# Densities of states near the Fermi level of crystals of space group P-62m

I run PBE calculations in FLEUR MaX-R8.1 for 8 crystals of space group P-62m, and the table shows the resulting densities of states near the Fermi level. Before these calculations, PBEsol serves to relax the crystal structures. No calculation goes into the mean atomic mass. The formula fixes it.

```
crystal   mean atomic mass (u)  DOS within 0.2 eV of the Fermi level (states/eV per atom)
Fe2P                      47.6                                                       1.00
Ni2P                      49.5                                                       0.61
HfFeB                     81.7                                                       0.45
Pd6Si2Ge                  85.3                                                       0.20
Pd2Ge                     95.2                                                       0.24
TaC                       96.5                                                       0.59
TaP                      106.0                                                       0.35
Pt6Si2Ge                 144.4                                                       0.20
```

I see a tendency for the mean atomic mass to be lower in crystals whose density of states near the Fermi level is higher. Compare TaP with Pd6Si2Ge. The density of states near the Fermi level is 0.35 states/eV per atom for TaP and 0.20 states/eV per atom for Pd6Si2Ge. The mean atomic mass is 106.0 u and 85.3 u. So TaP has the higher density of states near the Fermi level and yet the higher mean atomic mass. Averaged over the crystals that contain germanium, 3 in all, the density of states near the Fermi level is 0.21 states/eV per atom. For the rest it is 0.60 states/eV per atom.